**Calculated mean nearest-neighbour distance and maximum zone-centre phonon frequency without LO shift of crystals of four elements**

This table covers 7 crystals of four elements. For each crystal it gives the mean nearest-neighbour distance and maximum zone-centre phonon frequency without LO shift. The values come from calculations with PBEsol, run in the unnamed code.

| crystal | structure | mean nearest-neighbour distance (Å) | max. phonon at Γ, no LO shift (cm⁻¹) |
|---|---|---|---|
| CaCdSnH2 | P3m1 | 2.0240 | 1279 |
| InFeAsN | P3m1 | 2.0827 | 642 |
| TaMoCN | Pmm2 | 2.1955 | 684 |
| SrCuSeF | P4/nmm | 2.4722 | 302 |
| Si3Ge6SnPb2 | P31m | 2.5121 | 338 |
| TiMnRhGe | F-43m | 2.5593 | 261 |
| Ti12In2SiSn | P-6m2 | 2.8190 | 281 |

As a rule, a higher maximum zone-centre phonon frequency without LO shift goes with a smaller mean nearest-neighbour distance in this table. Compare TaMoCN with InFeAsN. The maximum zone-centre phonon frequency without LO shift is higher for TaMoCN (684 cm⁻¹ against 642 cm⁻¹). The mean nearest-neighbour distance is larger for TaMoCN (2.1955 Å against 2.0827 Å). This runs against the tendency. Ti12In2SiSn has the largest mean nearest-neighbour distance in the table, at 2.8190 Å. CaCdSnH2 has the smallest, at 2.0240 Å.